# Crystals with the Heusler structure: elastic constant C12 and Debye temperature

Here are the elastic constant C12 and Debye temperature of 10 crystals with the Heusler structure, as obtained from PBEsol calculations with VASP 6.6.1.

```
crystal  C12 (GPa)  elastic Debye temperature (K)
NbAlRu2      160.4                          502.7
Ba2AuP        23.9                          201.1
Sr2AuP        22.2                          242.3
Al2NiCu      134.7                          483.6
LuRu2Sn      131.3                          323.0
Ti2CrPt      129.5                          381.9
YInCu2        74.9                          299.6
LuPd2Sn      121.6                          212.4
Cs2HgSe       13.5                          116.2
Ca2AuP        25.6                          291.1
```

Cs2HgSe sits at the low end with a Debye temperature of 116.2 K, and NbAlRu2 at the high end with 502.7 K. There is a tendency for the elastic constant C12 to be higher where the Debye temperature is higher. An exception to this is Ca2AuP compared with LuPd2Sn. Its Debye temperature is higher (291.1 K against 212.4 K), and still its elastic constant C12 (25.6 GPa) is lower than that of LuPd2Sn (121.6 GPa). For Ca2AuP 291.1 K, Sr2AuP 242.3 K, Ba2AuP 201.1 K, where only one element moves down the group, the Debye temperature goes down each time.